# Calculated maximum zone-centre phonon frequency without LO shift and shear modulus for crystals that contain bismuth

None of the values in this table are measured. The maximum zone-centre phonon frequency without LO shift and shear modulus of these 11 crystals that contain bismuth come from MACE-MPA-0 calculations carried out in MACE.

| crystal | structure | max. phonon at Γ, no LO shift (cm⁻¹) | shear modulus (GPa) |
|---|---|---|---|
| Ni3Sn2Bi2 | Cm | 192 | 33 |
| GaInBi2Se6 | P-6m2 | 205 | 9 |
| AlGaBi2 | Pmc2_1 | 248 | 17 |
| AuBiP2O7 | C2 | 1019 | 20 |
| CeCu2BiSe2O2 | P4mm | 356 | 26 |
| Y4Bi3Sb | Pm-3m | 148 | 32 |
| AgAuBi2 | Immm | 128 | 11 |
| YBi | rock salt | 127 | 30 |
| AlGa3Bi3As | Pmm2 | 274 | 17 |
| Sr2AlBiO6 | P4/mmm | 725 | 84 |
| Co3Bi2Te2 | C2/m | 246 | 15 |

The shear modulus runs from 9 GPa for GaInBi2Se6 up to 84 GPa for Sr2AlBiO6. The maximum zone-centre phonon frequency without LO shift and the shear modulus of these crystals do not follow each other in any clear way. If we split the table, the 3 crystals that contain oxygen average 43 GPa in shear modulus, and the rest average 20 GPa. It is worth remembering that these calculations do not settle whether the crystals can be made. Several of them may exist only on paper.